# Table of mean nearest-neighbour distance and formation energy for crystals of space group Cm

This report covers 13 crystals of space group Cm. Their mean nearest-neighbour distance and formation energy were obtained from PET-MAD-S 1.6 calculations carried out with UPET. Unlike the other columns, the mean atomic mass needs no calculation. It follows from the formula.

| crystal | mean atomic mass (u) | mean nearest-neighbour distance (Å) | formation energy (eV/atom) |
|---|---|---|---|
| Sn2Sb2Se5 | 97.31 | 2.75 | −0.31 |
| Ge4Te3Se | 94.04 | 2.71 | −0.06 |
| Al2Ga3In3Sb8 | 98.85 | 2.70 | −0.23 |
| TaNb3Sb2As2 | 106.63 | 2.66 | −0.44 |
| Ge3Sn | 84.15 | 2.52 | 0.04 |
| GaIn2As2P | 80.03 | 2.47 | −0.40 |
| CuAg2TeS3I | 78.75 | 2.44 | −0.19 |
| Ga4InP5 | 54.86 | 2.37 | −0.48 |
| Zr4Hf4C3N5 | 74.06 | 2.28 | −1.69 |
| Sc3AlIn3N7 | 43.17 | 2.19 | −1.07 |
| Al2B3P5 | 24.13 | 2.05 | −0.36 |
| BaSr3Si4N8 | 39.04 | 1.95 | −1.41 |
| ScGa2B3N6 | 25.07 | 1.67 | −0.74 |

The largest mean nearest-neighbour distance belongs to Sn2Sb2Se5 (2.75 Å), the smallest mean nearest-neighbour distance to ScGa2B3N6 (1.67 Å). There is a tendency in the table: a higher mean atomic mass mostly comes with a larger mean nearest-neighbour distance. An example that breaks the trend is TaNb3Sb2As2, which has a higher mean atomic mass than Sn2Sb2Se5 (106.63 u and 97.31 u) but a mean nearest-neighbour distance that is smaller (2.66 Å and 2.75 Å). Bear in mind that these calculations say nothing about whether every crystal here can be made, and some are known only on paper.